# Calculation results for films that contain indium, mean nearest-neighbour distance and surface energy

The table covers 8 films that contain indium. Its columns give the mean nearest-neighbour distance and surface energy. Every value comes from a calculation with PET-OMat-S in UPET 0.3.1.

```
crystal	crystal structure	film	mean nearest-neighbour distance (Å)	surface energy (J/m²)
Sc2InN3(100)	C2/m	14.2 Å	2.2084	2.01
YScInN3(100)	Imm2	10.0 Å	2.1756	1.97
ScInN2(10-10)	R-3m	3.8 Å	2.1410	1.50
InN(110)	rock salt	11.5 Å	2.2927	1.41
Al2In2CoAu(11-20)	R-3m	8.4 Å	2.5088	0.95
AlInAs2(11-20)	R3m	10.4 Å	2.5152	0.52
Al2GaInSb4(010)	Cm	11.0 Å	2.7042	0.45
InBBiAs(11-20)	R3m	4.1 Å	2.2579	0.33
```

Where the mean nearest-neighbour distance is larger, the surface energy is mostly lower. Check Sc2InN3(100) and ScInN2(10-10) for yourself. Sc2InN3(100) has the larger mean nearest-neighbour distance (2.2084 Å, against 2.1410 Å for ScInN2(10-10)), yet its surface energy (2.01 J/m²) is higher than that of ScInN2(10-10) (1.50 J/m²). In surface energy, Sc2InN3(100) leads the table with 2.01 J/m². InBBiAs(11-20) comes last with 0.33 J/m². The crystals that contain nitrogen number 4. They have a mean surface energy of 1.72 J/m². For the rest it is 0.56 J/m².